This table collects 16 crystals that contain tantalum together with their formation energies. The values come from calculations with PBE+D3(BJ), run in GPAW 26.7.0. Unlike the other columns, the mean atomic mass is not calculated from the crystal structure but from the formula alone.

<table>
<tr><th>crystal</th><th>structure</th><th>mean atomic mass (u)</th><th>formation energy (eV/atom)</th></tr>
<tr><td>LuTaSe2S2</td><td>Pm</td><td>96</td><td>-1.278</td></tr>
<tr><td>HfTaPtSe6</td><td>Cm</td><td>114</td><td>-0.752</td></tr>
<tr><td>TaCl4</td><td>C2/m</td><td>65</td><td>-1.433</td></tr>
<tr><td>Ta4Se5S3</td><td>Pm</td><td>101</td><td>-0.950</td></tr>
<tr><td>TaSnSe2S2</td><td>P2/m</td><td>87</td><td>-0.682</td></tr>
<tr><td>Hf2TiTa2Se10</td><td>P3m1</td><td>104</td><td>-1.052</td></tr>
<tr><td>TaReMo2S8</td><td>P-6m2</td><td>68</td><td>-0.896</td></tr>
<tr><td>Ta2TeSe3</td><td>P3m1</td><td>121</td><td>-0.685</td></tr>
<tr><td>Ta2NbWSe2S6</td><td>Pm</td><td>82</td><td>-1.027</td></tr>
<tr><td>Zr2HfTaS8</td><td>P3m1</td><td>67</td><td>-1.535</td></tr>
<tr><td>TaPbPCl</td><td>P3m1</td><td>114</td><td>-0.607</td></tr>
<tr><td>TaBi2Se3</td><td>P3m1</td><td>139</td><td>-0.259</td></tr>
<tr><td>TaWMoS6</td><td>Cm</td><td>73</td><td>-1.055</td></tr>
<tr><td>TaSbF8</td><td>Cmmm</td><td>45</td><td>-2.658</td></tr>
<tr><td>TaReTe2S2</td><td>P3m1</td><td>114</td><td>-0.424</td></tr>
<tr><td>Hf2TaSe4S2</td><td>Cm</td><td>102</td><td>-1.250</td></tr>
</table>

The formation energy runs from -2.658 eV/atom for TaSbF8 up to -0.259 eV/atom for TaBi2Se3. There is a tendency here: a higher mean atomic mass usually goes along with a higher formation energy. Here is one case that does not fit: the mean atomic mass is 102 u for Hf2TaSe4S2 and 68 u for TaReMo2S8, while the formation energy is -1.250 eV/atom for Hf2TaSe4S2 and -0.896 eV/atom for TaReMo2S8, so Hf2TaSe4S2 has the lower formation energy of the two. A further exception shows up when we compare Hf2TiTa2Se10 with TaSnSe2S2. Even though Hf2TiTa2Se10 has the higher mean atomic mass of the two (104 u versus 87 u), the formation energy of Hf2TiTa2Se10 is lower, with -1.052 eV/atom while TaSnSe2S2 reaches -0.682 eV/atom.